## Band gap, ionisation energy and electron affinity of films with (11-20) faces

The table lists the band gap, ionisation energy and electron affinity of 13 films with (11-20) faces, calculated with PBE+D3 in VASP 6.6.1. The geometries used here come from a relaxation with PBEsol.

\begin{tabular}{lrrrrr}
\hline
crystal & crystal structure & film & band gap (eV) & ionisation energy (eV) & electron affinity (eV) \\
\hline
ZnGeN2(11-20) & R3m & 9.5 Å & 0.30 & 5.313 & 5.012 \\
KCaCO3F(11-20) & P-6m2 & 12.7 Å & 4.06 & 5.778 & 1.723 \\
Zn3CdO4(11-20) & P3m1 & 8.2 Å & 1.00 & 5.847 & 4.848 \\
K5Br2Cl3(11-20) & R-3m & 9.0 Å & 4.13 & 5.663 & 1.538 \\
SrClF(11-20) & P6\_3/mmc & 8.2 Å & 5.30 & 6.750 & 1.454 \\
Cd2HgSeS2(11-20) & P3m1 & 6.3 Å & 1.38 & 5.610 & 4.226 \\
AlInS3(11-20) & R3c & 12.6 Å & 1.10 & 6.113 & 5.017 \\
MgSiN2(11-20) & R3m & 9.2 Å & 1.57 & 4.664 & 3.095 \\
HgZnTe2(11-20) & R3m & 4.4 Å & 1.67 & 5.158 & 3.484 \\
Si2PbC3(11-20) & P3m1 & 6.6 Å & 0.42 & 5.016 & 4.592 \\
SiGe2Sn(11-20) & R3m & 8.2 Å, H-capped & 1.04 & 4.530 & 3.488 \\
Li3N(11-20) & P6/mmm & 12.6 Å & 0.74 & 3.616 & 2.871 \\
GaAlAs2(11-20) & R3m & 10.1 Å & 0.75 & 5.118 & 4.365 \\
\hline
\end{tabular}

The largest band gap belongs to SrClF(11-20), at 5.30 eV. The smallest belongs to ZnGeN2(11-20), at 0.30 eV. Electron affinity and band gap mostly run opposite: a larger electron affinity usually means a smaller band gap. An exception: the electron affinity of Cd2HgSeS2(11-20) is larger than that of Li3N(11-20) (4.226 eV against 2.871 eV), but its band gap is larger (1.38 eV against 0.74 eV).